Results for films with (11-20) faces: minimum direct gap, mean nearest-neighbour distance and ionisation energy

This table covers 11 films with (11-20) faces. For each of them it gives the minimum direct gap, mean nearest-neighbour distance and ionisation energy. The values come from r2SCAN calculations run in VASP.

```json
[
  {"crystal": "LiNbO3(11-20)", "crystal structure": "R3c", "film": "7.7 Å", "minimum direct gap (eV)": 3.302, "mean nearest-neighbour distance (Å)": 1.8756, "ionisation energy (eV)": 7.49},
  {"crystal": "NaLuS2(11-20)", "crystal structure": "R-3m", "film": "3.9 Å", "minimum direct gap (eV)": 3.561, "mean nearest-neighbour distance (Å)": 2.5752, "ionisation energy (eV)": 6.00},
  {"crystal": "Al3In2P5(11-20)", "crystal structure": "R3m", "film": "6.0 Å", "minimum direct gap (eV)": 0.911, "mean nearest-neighbour distance (Å)": 2.3896, "ionisation energy (eV)": 5.69},
  {"crystal": "B2PN(11-20)", "crystal structure": "R3m", "film": "5.8 Å", "minimum direct gap (eV)": 1.481, "mean nearest-neighbour distance (Å)": 1.5728, "ionisation energy (eV)": 5.55},
  {"crystal": "GaAlAs2(11-20)", "crystal structure": "R3m", "film": "10.0 Å", "minimum direct gap (eV)": 1.567, "mean nearest-neighbour distance (Å)": 2.4369, "ionisation energy (eV)": 5.38},
  {"crystal": "NaInSe2(11-20)", "crystal structure": "R-3m", "film": "9.9 Å", "minimum direct gap (eV)": 1.452, "mean nearest-neighbour distance (Å)": 2.7098, "ionisation energy (eV)": 5.16},
  {"crystal": "Al2GaSb3(11-20)", "crystal structure": "P3m1", "film": "8.7 Å", "minimum direct gap (eV)": 1.387, "mean nearest-neighbour distance (Å)": 2.6543, "ionisation energy (eV)": 4.99},
  {"crystal": "Al2CO(11-20)", "crystal structure": "P-6m2", "film": "5.2 Å", "minimum direct gap (eV)": 2.894, "mean nearest-neighbour distance (Å)": 1.9244, "ionisation energy (eV)": 4.96},
  {"crystal": "MgSnPbSe3(11-20)", "crystal structure": "P3m1", "film": "6.2 Å", "minimum direct gap (eV)": 0.753, "mean nearest-neighbour distance (Å)": 2.6517, "ionisation energy (eV)": 4.67},
  {"crystal": "AlBSbN(11-20)", "crystal structure": "P3m1", "film": "6.8 Å", "minimum direct gap (eV)": 0.609, "mean nearest-neighbour distance (Å)": 1.7751, "ionisation energy (eV)": 4.51},
  {"crystal": "SrZn2N2(11-20)", "crystal structure": "P-3m1", "film": "5.4 Å", "minimum direct gap (eV)": 0.408, "mean nearest-neighbour distance (Å)": 2.1317, "ionisation energy (eV)": 3.41}
]
```

Sorted by mean nearest-neighbour distance, the table starts with B2PN(11-20) at 1.5728 Å. It ends with NaInSe2(11-20) at 2.7098 Å. The mean nearest-neighbour distance and the ionisation energy show no clear relation in this table.